In the following table I have gathered the densities of states near the Fermi level of 8 crystals that contain silver, which were obtained from LDA calculations carried out in FLEUR MaX-R8.1. The geometries were not relaxed as part of these calculations, but had been relaxed beforehand with PBE. It should be said that the mean atomic mass does not come from the calculations but simply from the formula of each crystal.

\begin{tabular}{lrrr}
\hline
crystal & structure & DOS within 0.2 eV of the Fermi level (states/eV per atom) & mean atomic mass (u) \\
\hline
InCu3AgBi & P-6m2 & 0.334 & 103.72 \\
AgMo & Cmmm & 0.727 & 101.91 \\
LaNiAg & P-62m & 0.574 & 101.82 \\
Ca4Ag2PbBi & R-3m & 0.291 & 99.03 \\
CuAgSn & I4/mmm & 0.322 & 96.71 \\
CoCu2Ag3 & P4mm & 0.823 & 84.94 \\
LiCu2AgTe2 & P-3m1 & 0.113 & 82.85 \\
Al3Ag & C2/m & 0.350 & 47.20 \\
\hline
\end{tabular}

The density of states near the Fermi level ranges from 0.113 states/eV per atom for LiCu2AgTe2, which has the lowest density of states near the Fermi level, up to 0.823 states/eV per atom for CoCu2Ag3, which has the highest density of states near the Fermi level. Knowing the mean atomic mass of a crystal in this table does not give a clear indication of its density of states near the Fermi level. With a mean atomic mass of 103.72 u, InCu3AgBi is very close to AgMo at 101.91 u, yet the density of states near the Fermi level of InCu3AgBi is 0.334 states/eV per atom compared with 0.727 states/eV per atom for AgMo.